I ran r2SCAN calculations in VASP 6.6.1 for 10 crystals that contain cadmium. The table gives their density, effective electron mass and volume per atom.

| crystal | density (g/cm³) | electron mass (mₑ) | volume per atom (Å³) |
|---|---|---|---|
| ZnBe2Cd2Te5 (R3m) | 5.473 | 0.14 | 28.7 |
| Cd5Te2Se2S (Imm2) | 5.471 | 0.10 | 30.6 |
| CsCdBrCl2 (P4/mmm) | 4.277 | 0.24 | 30.8 |
| MgZnCd2S4 (R3m) | 3.957 | 0.20 | 23.2 |
| ZnCd4Te4Se (R3m) | 5.629 | 0.10 | 32.6 |
| MgZn3Cd4O8 (P1) | 5.941 | 0.14 | 13.9 |
| Zn3CdTe2Se2 (Cmm2) | 5.528 | 0.11 | 27.1 |
| Be3CdSeS3 (Amm2) | 3.662 | 0.39 | 17.8 |
| MgZn2CdS4 (Amm2) | 3.788 | 0.20 | 21.7 |
| CdCoC2O6 (R-3) | 4.671 | 2.66 | 10.4 |

Density and effective electron mass mostly move in opposite directions. Where the density is higher, the effective electron mass is usually smaller. Compare MgZn3Cd4O8 with Cd5Te2Se2S. MgZn3Cd4O8 has the higher density of the two, 5.941 g/cm³ against 5.471 g/cm³. Its effective electron mass is still larger, 0.14 mₑ against 0.10 mₑ. Likewise, CdCoC2O6 and MgZn2CdS4 do not follow it. For density, CdCoC2O6 comes out at 4.671 g/cm³ and MgZn2CdS4 at 3.788 g/cm³, so CdCoC2O6 has the higher density. For effective electron mass, CdCoC2O6 gives 2.66 mₑ and MgZn2CdS4 gives 0.20 mₑ, so the effective electron mass of CdCoC2O6 is larger. The mean effective electron mass is 0.15 mₑ for the 6 crystals that contain zinc. It is 0.85 mₑ for all others.

Keep in mind that these calculations say nothing about whether each crystal can actually be made. A few are known only on paper.